### Calculated densities of states near the Fermi level of crystals that contain iodine

Listed here are 6 crystals that contain iodine with their densities of states near the Fermi level. The values come from calculations with WC, run in FLEUR. Structural relaxation preceded these calculations and was done with PBEsol. Being fixed by the formula, the mean atomic mass is listed for reference and was not calculated.

```
crystal  structure  mean atomic mass (u)  DOS within 0.2 eV of the Fermi level (states/eV per atom)
Ag3IO        Pm-3m                    93                                                       0.28
SbI      NiAs type                   124                                                       0.55
Hg2AsI        P3m1                   151                                                       0.31
LaI      NiAs type                   133                                                       0.56
AlI      NiAs type                    77                                                       0.16
NaCuICl     P4/mmm                    62                                                       0.12
```

A higher density of states near the Fermi level goes, on the whole, with a higher mean atomic mass. Against the trend, SbI combines a higher density of states near the Fermi level than Hg2AsI (0.55 states/eV per atom versus 0.31 states/eV per atom) with a lower mean atomic mass (124 u versus 151 u). Between NaCuICl, at 0.12 states/eV per atom, and LaI, at 0.56 states/eV per atom, lie all other densities of states near the Fermi level of the table.